## Worked example on crystals of three elements: minimum direct gaps

The values in the table were not taken from experiment but calculated with G0W0@LDA in ABINIT: they gave the minimum direct gaps of 10 crystals of three elements. Before these calculations, the crystal structures had been relaxed with r2SCAN. The mean atomic mass needed no calculation of the kind described above, since it followed from the formula alone.

```
crystal	structure	mean atomic mass (u)	minimum direct gap (eV)
NbFeBi	half-Heusler	119.2	0.820
RbGeI3	R3m	107.8	1.519
ZrTeO	half-Heusler	78.3	1.137
PbTiO3	cubic perovskite	60.6	2.821
HfGeO4	P-4m2	52.5	2.544
CsMgF3	cubic perovskite	42.8	10.643
SrTiO3	cubic perovskite	36.7	3.728
K3SF	Pm-3m	33.7	4.299
GaBN2	P-4m2	27.1	4.933
LiAlS2	P6_3/mmc	24.5	3.661
```

Crystals with a higher mean atomic mass mostly had a smaller minimum direct gap, though the tendency was not strict. This did not hold for CsMgF3 and LiAlS2. Although the mean atomic mass was higher for CsMgF3 (42.8 u) than for LiAlS2 (24.5 u), the minimum direct gap of CsMgF3 (10.643 eV) was larger than that of LiAlS2 (3.661 eV). At one end of the range stood CsMgF3, with a minimum direct gap of 10.643 eV, the largest minimum direct gap in the table. At the other end stood NbFeBi, with 0.820 eV.